The following table summarises density of states near the Fermi level and substitution energy for 11 tantalum-doped crystals. The values were computed in the unnamed code at the r2SCAN level.

```
crystal    crystal structure                      defect  DOS within 0.4 eV of the Fermi level (states/eV per atom)  substitution energy (eV)
LuH2                fluorite  Ta-doped, cell of 24 atoms                                                        0.2                      2.11
Pa                       fcc  Ta-doped, cell of 27 atoms                                                        1.7                      1.00
Ti3WC4                  R-3m  Ta-doped, cell of 32 atoms                                                        0.3                      0.28
HfSi                    Pnma  Ta-doped, cell of 32 atoms                                                        0.3                      0.84
Ba2TiRuO6              Fm-3m  Ta-doped, cell of 40 atoms                                                        0.2                     -0.14
Hf4TiC2N3                R3m  Ta-doped, cell of 30 atoms                                                        0.3                      0.64
YB2C2                 P4/mbm  Ta-doped, cell of 40 atoms                                                        0.1                      3.86
NbN                  WC type  Ta-doped, cell of 36 atoms                                                        0.1                     -0.02
Zr5Si3              P6_3/mcm  Ta-doped, cell of 32 atoms                                                        0.5                      0.34
Nb3S4                 P6_3/m  Ta-doped, cell of 28 atoms                                                        0.4                      0.34
TiAu2                 I4/mmm  Ta-doped, cell of 27 atoms                                                        0.5                      1.36
```

The substitution energy and the density of states near the Fermi level do not appear to be related in any clear way here. At the ends of the range of the substitution energy stand Ta-doped YB2C2 (3.86 eV) and Ta-doped Ba2TiRuO6 (-0.14 eV). The defects considered are neutral, and the energies refer to atoms exchanged with the pure elements.